# Computed mean nearest-neighbour distance and elastic constant C12 of elemental crystals

The calculations covered 13 elemental crystals. They were done in SIESTA with revPBE. The table records the mean nearest-neighbour distance and elastic constant C12 for each.

\begin{tabular}{lrrr}
\hline
crystal & structure & mean nearest-neighbour distance (Å) & C12 (GPa) \\
\hline
C & P6\_3/mmc & 1.5539 & 88.0 \\
Si & P6\_3/mmc & 2.3801 & 47.4 \\
Ni & fcc & 2.5073 & 142.5 \\
Cu & fcc & 2.5897 & 117.3 \\
V & bcc & 2.6157 & 135.9 \\
Pd & fcc & 2.8003 & 143.7 \\
Al & hcp & 2.8365 & 62.3 \\
Nb & bcc & 2.8789 & 129.7 \\
Hg & I4/mmm & 3.1729 & 24.7 \\
Mg & hcp & 3.1890 & 24.1 \\
Sn & I4/mmm & 3.3903 & 38.4 \\
Sr & bcc & 4.0965 & 14.3 \\
Ba & bcc & 4.2280 & 11.4 \\
\hline
\end{tabular}

- Of all the crystals, Pd reached the highest elastic constant C12: 143.7 GPa. Ba had the lowest elastic constant C12: 11.4 GPa.
- A higher elastic constant C12 generally went with a smaller mean nearest-neighbour distance. This was a tendency, not a strict rule.
- Compare Pd with C. The elastic constant C12 of Pd was 143.7 GPa, that of C was 88.0 GPa. The mean nearest-neighbour distance came to 2.8003 Å and 1.5539 Å. So the mean nearest-neighbour distance of Pd was larger, against the tendency.
- Nb and Si also broke the trend. The elastic constant C12 of Nb was 129.7 GPa, and that of Si was 47.4 GPa. So Nb had the higher elastic constant C12. Even so, its mean nearest-neighbour distance of 2.8789 Å was larger than the 2.3801 Å of Si.